Each row of the table is one of 9 hydrogen interstitials, and the columns give the maximum gap near the Fermi level and maximum atomic spin moment. These numbers were not measured but calculated, with HSE06@PBE in GPAW 26.7.0. These calculations did not relax the structures themselves. The structures had already been relaxed with r2SCAN.

| crystal | crystal structure | defect | max. gap near the Fermi level (eV) | max. spin moment of an atom (μB) |
|---|---|---|---|---|
| AlF3 | R-3c | H interstitial, cell of 33 atoms | 5.515 | 0.274 |
| SiO2 | C2 | H interstitial, cell of 25 atoms | 6.706 | 0.264 |
| Mg2SeS | R3m | H interstitial, cell of 33 atoms | 1.638 | 0.186 |
| KBr | CsCl type | H interstitial, cell of 33 atoms | 2.705 | 0.196 |
| LuYTa2O8 | C2 | H interstitial, cell of 25 atoms | 4.511 | 0.418 |
| MgS | wurtzite | H interstitial, cell of 37 atoms | 2.467 | 0.201 |
| BaSr3F8 | Pm-3m | H interstitial, cell of 25 atoms | 5.182 | 0.257 |
| AlN | wurtzite | H interstitial, cell of 49 atoms | 2.474 | 0.187 |
| ZnBeSe2 | R3m | H interstitial, cell of 29 atoms | 1.702 | 0.155 |

The crystal with the largest maximum gap near the Fermi level is the H interstitial in SiO2 (6.706 eV), and the one with the smallest maximum gap near the Fermi level is the H interstitial in Mg2SeS (1.638 eV). The maximum gap near the Fermi level and the maximum atomic spin moment tend to go together here. In most cases, a crystal whose maximum gap near the Fermi level is larger also has a maximum atomic spin moment that is larger, although there can be exceptions. One exception is given by the H interstitial in SiO2 and the H interstitial in LuYTa2O8, with values of maximum gap near the Fermi level of 6.706 eV and 4.511 eV and values of maximum atomic spin moment of 0.264 μB and 0.418 μB. Here the crystal with the larger maximum gap near the Fermi level, the H interstitial in SiO2, has the smaller maximum atomic spin moment.